The table lists the minimum direct gaps of 7 crystals that contain iodine, as calculated with LDA in Elk. The calculations were done on structures that had previously been relaxed with PBE. The mean atomic mass is derived from the formula of each crystal rather than calculated.

| crystal | mean atomic mass (u) | minimum direct gap (eV) |
|---|---|---|
| Na3I2Cl (P-3m1) | 59.7 | 2.96 |
| LiI (wurtzite) | 66.9 | 4.06 |
| K2IBr (P4/mmm) | 71.2 | 3.02 |
| Ca3PI3 (Pm-3m) | 76.0 | 1.21 |
| Rb2IBr (P4/mmm) | 94.4 | 3.04 |
| Cs3IBr2 (P-6m2) | 114.2 | 3.35 |
| TlI (rock salt) | 165.6 | 2.01 |

In this table, minimum direct gap and mean atomic mass do not appear to be related in any clear way. For LiI, a minimum direct gap of 4.06 eV is calculated, which is the largest in the table. The smallest minimum direct gap is that of Ca3PI3, 1.21 eV.